**Calculated substitution energy, change in volume per atom and distance to the site's neighbours for bromine-doped crystals**

Using Quantum ESPRESSO 7.5 and PBE, we determined the substitution energy, change in volume per atom and distance to the site's neighbours of 16 bromine-doped crystals. The table summarizes these results.

```json
[
  {"crystal": "KNbSe2", "crystal structure": "P6_3/mmc", "defect": "Br-doped, −2% biaxial strain in the (0001) plane, cell of 32 atoms", "substitution energy (eV)": 1.449, "change in volume (%)": 0.92, "mean distance to neighbours (Å)": 2.736},
  {"crystal": "CdS", "crystal structure": "wurtzite", "defect": "Br-doped, +0.75% biaxial strain in the (0001) plane, cell of 36 atoms", "substitution energy (eV)": 0.599, "change in volume (%)": 1.64, "mean distance to neighbours (Å)": 2.914},
  {"crystal": "ZnS", "crystal structure": "wurtzite", "defect": "Br-doped, cell of 36 atoms", "substitution energy (eV)": 1.906, "change in volume (%)": 2.95, "mean distance to neighbours (Å)": 2.681},
  {"crystal": "ZrHfGe2S2", "crystal structure": "P4mm", "defect": "Br-doped, cell of 24 atoms", "substitution energy (eV)": 1.759, "change in volume (%)": 1.81, "mean distance to neighbours (Å)": 2.848},
  {"crystal": "Zn3Cd2SeS4", "crystal structure": "R3m", "defect": "Br-doped, cell of 30 atoms", "substitution energy (eV)": 1.199, "change in volume (%)": 3.42, "mean distance to neighbours (Å)": 2.754},
  {"crystal": "Cd4Se3S", "crystal structure": "P-43m", "defect": "Br-doped, cell of 32 atoms", "substitution energy (eV)": 0.276, "change in volume (%)": 2.81, "mean distance to neighbours (Å)": 2.961},
  {"crystal": "RbI", "crystal structure": "rock salt", "defect": "Br-doped, cell of 32 atoms", "substitution energy (eV)": -0.401, "change in volume (%)": -1.08, "mean distance to neighbours (Å)": 3.625},
  {"crystal": "Zn3Se2S", "crystal structure": "P3m1", "defect": "Br-doped, cell of 24 atoms", "substitution energy (eV)": 1.332, "change in volume (%)": 3.29, "mean distance to neighbours (Å)": 2.702},
  {"crystal": "Cd6Se5S", "crystal structure": "Cm", "defect": "Br-doped, cell of 36 atoms", "substitution energy (eV)": 0.406, "change in volume (%)": 1.86, "mean distance to neighbours (Å)": 2.953},
  {"crystal": "Mg2TeSe", "crystal structure": "P-4m2", "defect": "Br-doped, cell of 32 atoms", "substitution energy (eV)": 0.608, "change in volume (%)": -0.32, "mean distance to neighbours (Å)": 2.819},
  {"crystal": "Hf2S", "crystal structure": "P6_3/mmc", "defect": "Br-doped, cell of 24 atoms", "substitution energy (eV)": 2.490, "change in volume (%)": 1.03, "mean distance to neighbours (Å)": 2.754},
  {"crystal": "BaCd2TeC", "crystal structure": "P3m1", "defect": "Br-doped, cell of 30 atoms", "substitution energy (eV)": -0.342, "change in volume (%)": 0.44, "mean distance to neighbours (Å)": 3.403},
  {"crystal": "ZrGeTe", "crystal structure": "P4/nmm", "defect": "Br-doped, cell of 24 atoms", "substitution energy (eV)": -0.045, "change in volume (%)": -0.25, "mean distance to neighbours (Å)": 3.278},
  {"crystal": "SnS2", "crystal structure": "Fd-3m", "defect": "Br-doped, cell of 24 atoms", "substitution energy (eV)": -0.196, "change in volume (%)": 1.86, "mean distance to neighbours (Å)": 2.925},
  {"crystal": "LaCl3", "crystal structure": "P6_3/m", "defect": "Br-doped, cell of 24 atoms", "substitution energy (eV)": 0.479, "change in volume (%)": 0.98, "mean distance to neighbours (Å)": 3.393},
  {"crystal": "NaS", "crystal structure": "P6_3/mmc", "defect": "Br-doped, cell of 32 atoms", "substitution energy (eV)": -0.476, "change in volume (%)": 2.16, "mean distance to neighbours (Å)": 2.912}
]
```

The distance to the site's neighbours tended to fall as the substitution energy rose. The comparison of Br-doped LaCl3 with Br-doped NaS ran counter to this: a substitution energy of 0.479 eV against −0.476 eV came with a distance to the site's neighbours of 3.393 Å against 2.912 Å, so the distance to the site's neighbours of Br-doped LaCl3 was larger. Among these crystals, the distance to the site's neighbours was largest for Br-doped RbI, with 3.625 Å, and smallest for Br-doped ZnS, with 2.681 Å. Grouping the crystals showed a mean distance to the site's neighbours of 2.840 Å for the 10 that contain sulfur, against 3.209 Å for all others.